We consider 8 crystals that contain cobalt. Their net spin moment per atom and density, given in the table, are results of PBE calculations carried out in VASP.

```
crystal,net moment per atom (μB),density (g/cm³)
Co21Ni2B6 (Fm-3m),0.911,8.359
CoAg2Ru (Heusler),0.847,10.103
Fe3CoB4 (Imm2),0.538,7.011
Co3Au5 (P4mm),0.657,15.607
CoCl2 (I-42d),1.000,2.583
La2Co3 (Cmce),0.396,7.866
MnCoNiCu (P4mm),0.942,8.576
Fe4CoNi2Pd (P4/mmm),1.837,8.596
```

The net spin moment per atom is largest for Fe4CoNi2Pd, which reaches 1.837 μB, and smallest for La2Co3, which has 0.396 μB. No clear tendency links the density with the net spin moment per atom in this set of crystals. The density hardly distinguishes MnCoNiCu (8.576 g/cm³) from Fe4CoNi2Pd (8.596 g/cm³). The net spin moment per atom, however, does: 0.942 μB for MnCoNiCu, 1.837 μB for Fe4CoNi2Pd. The 3 crystals that contain nickel have a mean net spin moment per atom of 1.230 μB, the others one of 0.688 μB. With PBE, calculated volumes generally exceed measured ones by a small amount, so that densities come out slightly too low.